Using SIESTA, vdW-DF-C09 calculations were carried out for 8 films with (100) faces. The table holds their calculated density of states near the Fermi level and work function. Before these calculations, the structures were relaxed with r2SCAN.

```
crystal        crystal structure    film  DOS within 0.2 eV of the Fermi level (states/eV per atom)  work function (eV)
TiSi(100)                   Pnma  12.9 Å                                                      0.526                2.77
Ti2Cu(100)                I4/mmm   5.8 Å                                                      1.380                3.10
LaRhGe3(100)                I4mm   8.8 Å                                                      0.489                3.98
Al4RuMo(100)                Cmmm   6.8 Å                                                      0.780                4.30
VWN2(100)                   Imm2   9.8 Å                                                      0.467                4.32
AlNi(100)                   C2/m  21.4 Å                                                      0.565                4.32
ZnGaCuIr(100)              I-4m2   9.5 Å                                                      0.338                4.40
CoNi2Si6(100)               Immm   7.6 Å                                                      0.279                4.91
```

The density of states near the Fermi level was highest for Ti2Cu(100), with 1.380 states/eV per atom, and lowest for CoNi2Si6(100), with 0.279 states/eV per atom. Where the work function was larger, the density of states near the Fermi level was usually lower. Al4RuMo(100) and TiSi(100) went against this tendency. Al4RuMo(100) had the larger work function (4.30 eV against 2.77 eV), yet its density of states near the Fermi level (0.780 states/eV per atom) was higher than that of TiSi(100) (0.526 states/eV per atom).